# Table of net spin moments per atom for crystals that contain yttrium

This table covers 13 crystals that contain yttrium. Listed are net spin moments per atom, calculated at the r2SCAN level with VASP. Crystal structures were relaxed beforehand with PBE+U. Unlike the other columns, mean atomic mass follows from the formula alone. These calculations do not show whether all of these crystals can be made. Some exist only on paper.

\begin{tabular}{lrrr}
\hline
crystal & structure & net moment per atom (μB) & mean atomic mass (u) \\
\hline
Sr3YVO6 & C2/c & 0.18 & 45.34 \\
YVS2O8 & Aem2 & 0.00 & 27.66 \\
YV3B4O12 & R32 & 0.10 & 23.85 \\
Y3MnO6 & Cmc2\_1 & 0.40 & 41.77 \\
Y3V2Sb3O14 & C2 & 0.00 & 43.54 \\
Ca2YCr3O8 & P4/mmm & 0.00 & 32.36 \\
K2Y2V3O10 & I4/mmm & 0.18 & 33.46 \\
YMnTeO6 & C2/c & 0.44 & 40.83 \\
Y2V3Ag2O10 & I4/mmm & 0.15 & 41.55 \\
YCo2F8 & I-42m & 0.00 & 32.61 \\
YNi2F8 & I-42m & 0.46 & 32.57 \\
LiYMn3O8 & P3m1 & 0.69 & 29.90 \\
Ca3YCrO6 & R-3c & 0.00 & 32.47 \\
\hline
\end{tabular}

A similar mean atomic mass does not mean a similar net spin moment per atom: YMnTeO6 and Y2V3Ag2O10 have 40.83 u and 41.55 u, but 0.44 μB and 0.15 μB. No clear link between mean atomic mass and net spin moment per atom appears in these data. The 3 crystals that contain manganese have a mean net spin moment per atom of 0.51 μB. The others average 0.11 μB.